# Table of mean nearest-neighbour distance and density for crystals that contain copper

We calculated the mean nearest-neighbour distance and density of 15 crystals that contain copper with SevenNet-0, using SevenNet. The results are listed below. Mean atomic masses need no calculation of the kind above. They are read off the chemical formula.

| crystal | mean atomic mass (u) | mean nearest-neighbour distance (Å) | density (g/cm³) |
|---|---|---|---|
| CuPt (WC type) | 129 | 2.6826 | 15.2 |
| NiCuRh (I4mm) | 75 | 2.5346 | 10.0 |
| TlCuO2 (P6_3/mmc) | 75 | 1.9464 | 7.8 |
| CuSn (P6/mmm) | 91 | 2.7278 | 7.8 |
| Zr2Cu (I4/mmm) | 82 | 2.8733 | 7.0 |
| AlCuRh (half-Heusler) | 64 | 2.4651 | 7.0 |
| Cu3N (ReO3 type) | 51 | 1.9075 | 6.1 |
| Sr2CuTeO6 (I4/m) | 46 | 2.1008 | 5.9 |
| SrCu2O3 (Cmmm) | 44 | 2.0348 | 5.3 |
| CuCrO2 (C2/m) | 37 | 1.8961 | 5.3 |
| MnCuO2 (P-1) | 38 | 1.8737 | 5.1 |
| Ti2AlCu (P4/mmm) | 47 | 2.7394 | 5.1 |
| CuAgAs2S2 (Pmn2_1) | 64 | 2.3251 | 4.9 |
| NiCuF4 (Cmmm) | 33 | 2.0262 | 4.7 |
| Mg2GaCuS4 (I-42m) | 39 | 2.3606 | 3.1 |

The mean nearest-neighbour distance is largest for Zr2Cu, at 2.8733 Å, and smallest for MnCuO2, at 1.8737 Å. The mean nearest-neighbour distance and the mean atomic mass tend to rise together: a larger mean nearest-neighbour distance usually comes with a higher mean atomic mass. The tendency does not hold for Mg2GaCuS4 and TlCuO2. Although Mg2GaCuS4 has a larger mean nearest-neighbour distance (2.3606 Å against 1.9464 Å), its mean atomic mass of 39 u is lower than the 75 u of TlCuO2. The mean nearest-neighbour distance hardly separates CuSn (2.7278 Å) from Ti2AlCu (2.7394 Å). Their mean atomic masses, 91 u and 47 u, are clearly apart.